Values of density of states near the Fermi level, distance to the site's neighbours and change in volume per atom obtained for point defects in crystals that contain scandium

Calculations with PBEsol in VASP gave the density of states near the Fermi level, distance to the site's neighbours and change in volume per atom of 10 point defects in crystals that contain scandium, which are collected in the table below.

```
crystal	crystal structure	defect	DOS within 0.4 eV of the Fermi level (states/eV per atom)	mean distance to neighbours (Å)	change in volume (%)
ScTaB4	Pmmm	12.5% P	0.279	1.943	6.327
ScTiN2	P4/mmm	Pb-doped, cell of 32 atoms	0.322	2.243	2.507
ScTiC2	R-3m	14.3% Hf	0.380	2.265	-0.083
ScNi2	cubic Laves	Cu-doped, cell of 24 atoms	0.756	2.418	0.522
ScCo2Sn	Heusler	Ta-doped, cell of 32 atoms	0.515	2.575	0.031
ScP	rock salt	12.5% Zr	0.180	2.626	-0.314
ScMnSi	P-62m	16.7% As	0.614	2.673	0.242
Sc2Al	P6_3/mmc	25% In	1.137	3.098	2.043
Sc5Pb3	P6_3/mcm	Sb-doped, cell of 32 atoms	0.792	3.139	-0.524
Mg3Sc	Cu3Au type	Pb-doped, cell of 32 atoms	0.819	3.160	-0.069
```

The distance to the site's neighbours ranged from 1.943 Å for ScTaB4 with 12.5% P to 3.160 Å for Pb-doped Mg3Sc. Crystals with a larger distance to the site's neighbours tended to have a higher density of states near the Fermi level as well. Compared with ScTiC2 with 14.3% Hf, ScP with 12.5% Zr had a larger distance to the site's neighbours, 2.626 Å against 2.265 Å, and yet a lower density of states near the Fermi level, 0.180 states/eV per atom against 0.380 states/eV per atom, contrary to the tendency. For ScP with 12.5% Zr and ScMnSi with 16.7% As, the distance to the site's neighbours was close (2.626 Å and 2.673 Å), whereas the density of states near the Fermi level was not: 0.180 states/eV per atom for ScP with 12.5% Zr and 0.614 states/eV per atom for ScMnSi with 16.7% As.